Listing of shear modulus and elastic constant C12 for crystals of space group R3c

The shear modulus and elastic constant C12 of 8 crystals of space group R3c follow, all computed in UPET with PET-MAD-S 1.6.

```
crystal  shear modulus (GPa)  C12 (GPa)
SrHgBr3                  6.4         22
Na3AsS3                 13.8         23
LiAgH3                  23.4         34
LiNbO3                  62.7         56
HgPbF3                   9.9         60
AlInS3                  41.9         70
HfZnO3                  82.0        147
ZnSiO3                 152.2        188
```

Of all entries, ZnSiO3 has the highest elastic constant C12, 188 GPa, and SrHgBr3 the lowest, 22 GPa. A higher shear modulus mostly goes with a higher elastic constant C12. Not every pair follows the rule. The shear modulus of LiAgH3 is higher than that of HgPbF3, 23.4 GPa against 9.9 GPa, yet its elastic constant C12, 34 GPa, is lower than that of HgPbF3, 60 GPa. Splitting the table gives a mean elastic constant C12 of 130 GPa for the 3 crystals that contain oxygen and 42 GPa for the rest.